### Table of distance to the site's neighbours and change in volume per atom for phosphorus-doped crystals

We calculate the distance to the site's neighbours and change in volume per atom of 12 phosphorus-doped crystals. We use PBEsol and run the calculations in the unnamed plane-wave code. The table below shows the results.

```
crystal,crystal structure,defect,mean distance to neighbours (Å),change in volume (%)
Mg2SeS,C2/m,"P-doped, −2.4% biaxial strain in the (11-20) plane, cell of 36 atoms",2.6079,0.83
AgInTe2,I-42d,"P-doped, cell of 32 atoms",2.4606,-2.38
Mg3N2,P6_3/mmc,"P-doped, cell of 70 atoms",2.4775,1.93
WSi2,P6_222,"P-doped, cell of 27 atoms",2.6122,0.13
MgZn3O4,P-4m2,"P-doped, cell of 32 atoms",2.2385,3.42
Bi2SeO2,I4/mmm,"P-doped, cell of 25 atoms",3.5086,-0.38
SiSn,R3m,"P-doped, cell of 30 atoms",2.5370,-0.20
InAg2BSe4,I-4,"P-doped, cell of 32 atoms",1.9344,-1.22
Sc2C,CdI2 type,"P-doped, cell of 27 atoms",2.4765,2.84
Ga3InAs4,R3m,"P-doped, cell of 48 atoms",2.4040,-0.47
HfSiC2,P3m1,"P-doped, cell of 36 atoms",2.4101,2.92
ZrInAgTe3,P-1,"P-doped, cell of 36 atoms",2.5364,-1.75
```

The change in volume per atom of P-doped MgZn3O4 is 3.42 %. This is the largest value here. The smallest value belongs to P-doped AgInTe2, at -2.38 %. We find no clear link between the distance to the site's neighbours and the change in volume per atom in these crystals. Compare P-doped AgInTe2 with P-doped Mg3N2. The distance to the site's neighbours is almost equal (2.4606 Å and 2.4775 Å). The change in volume per atom is not (-2.38 % and 1.93 %).